**Formation energy, density and effective electron mass of crystals of four elements**

SIESTA calculations with PBE+D3 gave the formation energy, density and effective electron mass of the 11 crystals of four elements set out in the table. Unlike the other columns, the mean atomic mass is not a computed quantity but follows from the formula.

```json
[
  {"crystal": "Al8Te3Se3S2 (Pm)", "mean atomic mass (u)": 56, "formation energy (eV/atom)": -0.62, "density (g/cm³)": 3.433, "electron mass (mₑ)": 0.562},
  {"crystal": "KNaH2O2 (Pm)", "mean atomic mass (u)": 16, "formation energy (eV/atom)": -1.42, "density (g/cm³)": 2.043, "electron mass (mₑ)": 0.479},
  {"crystal": "CaSbAsO6 (P312)", "mean atomic mass (u)": 37, "formation energy (eV/atom)": -1.70, "density (g/cm³)": 4.690, "electron mass (mₑ)": 0.404},
  {"crystal": "In3Sb3SeS8 (Cm)", "mean atomic mass (u)": 70, "formation energy (eV/atom)": -0.53, "density (g/cm³)": 4.803, "electron mass (mₑ)": 0.327},
  {"crystal": "Sb2SeSI2 (Pmc2_1)", "mean atomic mass (u)": 101, "formation energy (eV/atom)": -0.56, "density (g/cm³)": 5.324, "electron mass (mₑ)": 0.319},
  {"crystal": "MgZnSiO4 (Imma)", "mean atomic mass (u)": 26, "formation energy (eV/atom)": -2.42, "density (g/cm³)": 4.417, "electron mass (mₑ)": 0.318},
  {"crystal": "AlGa2InO6 (R3)", "mean atomic mass (u)": 38, "formation energy (eV/atom)": -2.06, "density (g/cm³)": 6.035, "electron mass (mₑ)": 0.231},
  {"crystal": "Li3AlGa2O6 (C2/m)", "mean atomic mass (u)": 24, "formation energy (eV/atom)": -2.18, "density (g/cm³)": 4.759, "electron mass (mₑ)": 0.222},
  {"crystal": "Ga4TeSe2S (P3m1)", "mean atomic mass (u)": 75, "formation energy (eV/atom)": -0.56, "density (g/cm³)": 4.754, "electron mass (mₑ)": 0.113},
  {"crystal": "MgZn2CdTe4 (P-4m2)", "mean atomic mass (u)": 97, "formation energy (eV/atom)": -0.42, "density (g/cm³)": 5.208, "electron mass (mₑ)": 0.108},
  {"crystal": "Li2Ag2TeSe (P4mm)", "mean atomic mass (u)": 73, "formation energy (eV/atom)": -0.59, "density (g/cm³)": 6.050, "electron mass (mₑ)": 0.080}
]
```

Where the effective electron mass is larger, the density is mostly lower, though not in every case. Sb2SeSI2 goes against this: its effective electron mass is larger than that of Ga4TeSe2S (0.319 mₑ against 0.113 mₑ), yet its density is higher (5.324 g/cm³ against 4.754 g/cm³). A further case: In3Sb3SeS8 has a larger effective electron mass than MgZnSiO4 (0.327 mₑ as opposed to 0.318 mₑ), and yet the density of In3Sb3SeS8, 4.803 g/cm³, is higher than that of MgZnSiO4, 4.417 g/cm³. The highest density in the table belongs to Li2Ag2TeSe (6.050 g/cm³), and the lowest to KNaH2O2 (2.043 g/cm³).